Comparing band gap, volume per atom and density in crystals of space group R3m

Each row is one of 11 crystals of space group R3m, with its band gap, volume per atom and density as calculated with PBEsol+D3 in GPAW 26.7.0.

```
crystal    band gap (eV)  volume per atom (Å³)  density (g/cm³)
GaTlTeSe            0.00                 28.68            6.957
Cd2AsI              0.00                 31.19            5.679
Hg2AsI              0.00                 32.19            7.778
BiSbTeSe2           0.22                 27.80            7.363
Ga2TeSe             0.24                 26.45            5.430
InSe                0.28                 27.77            5.795
AlGaSbAs            0.48                 25.35            4.805
Ga2AsP              1.00                 21.43            4.752
LiGaS2              1.14                 17.33            3.372
AlGaAsP             1.25                 21.43            3.926
ZnAlAsSe            1.44                 22.06            4.634
```

Of all the crystals here, Hg2AsI gives the largest volume per atom, 32.19 Å³, and LiGaS2 the smallest volume per atom, 17.33 Å³. On the whole, volume per atom and density go up together, in the sense that crystals whose volume per atom is larger mostly have a higher density.

Not every pair fits. With 31.19 Å³, Cd2AsI has a larger volume per atom than BiSbTeSe2 (27.80 Å³), and still its density of 5.679 g/cm³ is lower than that of BiSbTeSe2, 7.363 g/cm³. So here is the rule: take the mean atomic mass in u, divide by the volume per atom in Å³, and multiply by 1.6605. That gives the density in g/cm³. If we take just the 6 crystals that contain gallium, their volume per atom averages 23.45 Å³, against 28.20 Å³ for the other crystals.

Here the calculations say nothing about whether each crystal can be made. Some of them exist only on paper.